This table contains 6 crystals that contain silicon. Their effective hole mass, shear modulus and bulk modulus were computed with r2SCAN in the unnamed code.

```
crystal          hole mass (mₑ)  shear modulus (GPa)  bulk modulus (GPa)
SiGe2Sn3N8 (Cm)           0.784                  131                 214
Si3Sn3N8 (Imm2)           0.734                  119                 234
GdSiO (R-3m)              0.855                   67                 109
Si4SnC5 (P3m1)            0.595                  163                 202
Si4GeC5 (P3m1)            0.547                  193                 220
Si2GeSn3N8 (Cm)           0.707                  121                 226
```

In most cases, the shear modulus is lower where the effective hole mass is larger. The tendency is not followed by SiGe2Sn3N8 and Si3Sn3N8. Although the effective hole mass of SiGe2Sn3N8 is larger (0.784 mₑ against 0.734 mₑ), its shear modulus is higher than that of Si3Sn3N8 (131 GPa against 119 GPa). The largest effective hole mass in the table is found for GdSiO (0.855 mₑ), the smallest for Si4GeC5 (0.547 mₑ).